## Crystals that contain silver: mean nearest-neighbour distance and Poisson's ratio

Calculated values of mean nearest-neighbour distance and Poisson's ratio follow for 6 crystals that contain silver. Method: WC. Program: SIESTA 5.4.2.

| crystal | mean nearest-neighbour distance (Å) | Poisson's ratio |
|---|---|---|
| GaInAg2Te4 (I-4) | 2.7085 | 0.356 |
| Cs2AgBiBr6 (Fm-3m) | 3.0118 | 0.337 |
| AgAu3 (Cu3Au type) | 2.8850 | 0.396 |
| Cs2InAgBr6 (Fm-3m) | 2.9474 | 0.324 |
| InAg3 (Cu3Au type) | 2.9519 | 0.382 |
| Li2AgF3 (P6_3/mcm) | 2.0950 | 0.354 |

- Cs2AgBiBr6 has the largest mean nearest-neighbour distance in the table, at 3.0118 Å. Li2AgF3 has the smallest, at 2.0950 Å.
- No clear link between the Poisson's ratio and the mean nearest-neighbour distance appears in these results.
- With 0.356 and 0.354, GaInAg2Te4 and Li2AgF3 match in Poisson's ratio. In mean nearest-neighbour distance they differ, at 2.7085 Å and 2.0950 Å.